## Crystals that contain nickel: calculated density of states near the Fermi level, formation energy and degree of spin polarisation near the Fermi level

In what follows, 12 crystals that contain nickel are compared by their density of states near the Fermi level, formation energy and degree of spin polarisation near the Fermi level, all calculated with PBE in VASP. These calculations leave open whether all of the crystals can be made. Some of them exist only on paper.

<table>
<tr><th>crystal</th><th>structure</th><th>DOS within 0.2 eV of the Fermi level (states/eV per atom)</th><th>formation energy (eV/atom)</th><th>degree of spin polarisation (%)</th></tr>
<tr><td>Fe3NiP4</td><td>Cm</td><td>0.539</td><td>-0.3631</td><td>41.4</td></tr>
<tr><td>Al2Ni3Pt3</td><td>Pmmm</td><td>0.763</td><td>-0.6221</td><td>33.0</td></tr>
<tr><td>FeNi</td><td>P2/m</td><td>0.815</td><td>-0.0288</td><td>60.0</td></tr>
<tr><td>InNi3</td><td>Cu3Au type</td><td>1.009</td><td>-0.0519</td><td>53.0</td></tr>
<tr><td>Mn3CoNiPd</td><td>P4mm</td><td>0.483</td><td>-0.0758</td><td>10.2</td></tr>
<tr><td>LuMnIn2Ni4</td><td>R-3m</td><td>0.593</td><td>-0.2418</td><td>22.1</td></tr>
<tr><td>LuCoNiO4</td><td>R3m</td><td>0.551</td><td>-1.7846</td><td>79.7</td></tr>
<tr><td>CrNi3</td><td>R-3m</td><td>1.530</td><td>0.0560</td><td>24.8</td></tr>
<tr><td>Mn2NiAu</td><td>P4/mmm</td><td>0.691</td><td>-0.0117</td><td>50.2</td></tr>
<tr><td>ZnFeNi2</td><td>Pmmm</td><td>0.679</td><td>-0.1194</td><td>52.3</td></tr>
<tr><td>NiCu2Ru</td><td>I4/mmm</td><td>1.172</td><td>0.2741</td><td>54.5</td></tr>
<tr><td>Co2NiCu</td><td>I4/mmm</td><td>1.183</td><td>0.1048</td><td>73.2</td></tr>
</table>

At the top of the range in formation energy stands NiCu2Ru with 0.2741 eV/atom, while LuCoNiO4, with -1.7846 eV/atom, sits at the bottom. Broadly, the density of states near the Fermi level and the formation energy move in the same direction: the higher the one, the higher the other, with some exceptions. One exception is Al2Ni3Pt3: its density of states near the Fermi level is higher than that of Mn3CoNiPd (0.763 states/eV per atom against 0.483 states/eV per atom), yet its formation energy, -0.6221 eV/atom, is lower than that of Mn3CoNiPd, -0.0758 eV/atom.